Calculated outward shift of the neighbours and maximum shift of a host atom across point defects in crystals that contain arsenic

We computed outward shift of the neighbours and maximum shift of a host atom with PBEsol in the unnamed code for 12 point defects in crystals that contain arsenic, and the table gives the results.

```
crystal	crystal structure	defect	mean outward shift of neighbours (Å)	max. shift of a host atom (Å)
Ga5AsP4	Cm	As-on-P antisite (site 3 of 4), cell of 30 atoms	0.06	0.1
GaAl3As4	Amm2	Al-on-Ga antisite, cell of 64 atoms	0.00	0.0
Ga2AsP	R3m	Ga-on-As antisite, cell of 28 atoms	-0.01	0.1
In7SbAs6	I-4m2	As-on-In antisite (site 4 of 4), cell of 28 atoms	-0.03	0.1
Ga2InSbAs2	Imm2	In-on-Sb antisite, −1% biaxial strain in the (001) plane, cell of 30 atoms	-0.06	0.4
Sr2Au2AsP	P-6m2	P-on-As antisite, cell of 24 atoms	-0.09	0.1
Al4GaAsP4	R3m	Al vacancy (site 3 of 4), cell of 69 atoms	-0.14	0.2
In2AsN	R3m	As vacancy, cell of 51 atoms	-0.20	0.5
GaIn3As4	Amm2	Ga vacancy, cell of 31 atoms	-0.24	0.3
Al3Ga4InSb6As2	Pm	Sb vacancy (site 4 of 6), cell of 31 atoms	-0.27	0.6
Ga2InAs3	Cm	In vacancy, +0.8% biaxial strain in the (10-10) plane, cell of 23 atoms	-0.32	0.4
Ga4In3Sb6As	Cm	In vacancy (site 2 of 3), cell of 27 atoms	-0.46	0.7
```

Looking at the maximum shift of a host atom, the In vacancy in Ga4In3Sb6As sits at the top with 0.7 Å, while the Al-on-Ga antisite in GaAl3As4 is at the bottom with 0.0 Å. For most of these crystals, a larger maximum shift of a host atom goes along with a smaller outward shift of the neighbours. Look at the In-on-Sb antisite in Ga2InSbAs2 and the Al vacancy in Al4GaAsP4 to see that the rule is not strict: the In-on-Sb antisite in Ga2InSbAs2 has a larger maximum shift of a host atom (0.4 Å against 0.2 Å), but a larger outward shift of the neighbours (-0.06 Å against -0.14 Å).